**Results for point defects in crystals that contain selenium: density of states near the Fermi level and maximum shift of a host atom**

This table collects our PBE+D3(BJ) results for the density of states near the Fermi level and maximum shift of a host atom of 13 point defects in crystals that contain selenium. We run all calculations in VASP 6.6.1.

| crystal | crystal structure | defect | DOS within 0.4 eV of the Fermi level (states/eV per atom) | max. shift of a host atom (Å) |
|---|---|---|---|---|
| Hf2TeSe2S | P3m1 | Se-on-Te antisite, cell of 24 atoms | 0.159 | 0.0 |
| NbMo3Se3S5 | P3m1 | Se-on-S antisite (site 3 of 5), cell of 36 atoms | 0.201 | 0.1 |
| NbWSeS3 | P3m1 | O interstitial, cell of 25 atoms | 0.226 | 0.7 |
| TaNbW2Se8 | Pmm2 | O interstitial, cell of 25 atoms | 0.245 | 0.6 |
| Pt3Se4S2 | R3 | S vacancy (site 2 of 2), cell of 35 atoms | 0.248 | 0.1 |
| PtSe2 | CdI2 type | H interstitial, cell of 28 atoms | 0.276 | 0.5 |
| TaW3Se8 | Pmm2 | W vacancy (site 3 of 3), cell of 23 atoms | 0.278 | 0.1 |
| TiMoSe2S2 | P3m1 | S vacancy (site 2 of 4), cell of 35 atoms | 0.342 | 0.1 |
| NbWSe2S2 | P-6m2 | W interstitial, cell of 25 atoms | 0.378 | 1.0 |
| TiSn2Se6 | R-3 | Se vacancy, cell of 35 atoms | 0.379 | 0.4 |
| ZrTiSe2S2 | P-3m1 | Ti vacancy, cell of 23 atoms | 0.452 | 0.1 |
| TiSeS | P-3m1 | Ti vacancy (next to 6 Se), cell of 23 atoms | 0.461 | 0.1 |
| NbSeS | P-6m2 | Nb vacancy (site 1 of 3), cell of 35 atoms | 0.688 | 0.1 |

We find no clear link between maximum shift of a host atom and density of states near the Fermi level here. The Nb vacancy in NbSeS has the highest density of states near the Fermi level in the table, 0.688 states/eV per atom, and the Se-on-Te antisite in Hf2TeSe2S has the lowest density of states near the Fermi level, 0.159 states/eV per atom.